# Sheets that contain bismuth: electron affinity, ionisation energy and band gap

The data set covers 7 sheets that contain bismuth. For each crystal it gives electron affinity, ionisation energy and band gap, calculated with PBE using PySCF 2.15.1. Before these calculations, all structures had been relaxed with r2SCAN.

```
crystal       electron affinity (eV)  ionisation energy (eV)  band gap (eV)
Bi2S3                            5.3                     6.4           1.06
Bi2Te3                           4.5                     5.4           0.90
Bi2Se3                           5.1                     5.9           0.87
Bi2Sb4Te9                        4.4                     5.1           0.68
Bi2Sb4Te6Se3                     4.6                     5.2           0.60
Bi2Sb4TeSe8                      4.9                     5.5           0.59
Bi2Sb4Se9                        5.0                     5.5           0.54
```

The electron affinity ranges from 4.4 eV for Bi2Sb4Te9 to 5.3 eV for Bi2S3. A higher ionisation energy tends to go with a larger electron affinity. Bi2Te3 and Bi2Sb4Te6Se3 are one exception to this. The ionisation energy of Bi2Te3 is higher (5.4 eV against 5.2 eV). Its electron affinity is smaller (4.5 eV against 4.6 eV). For the 4 crystals that contain tellurium, the electron affinity averages 4.6 eV. For all others it averages 5.1 eV.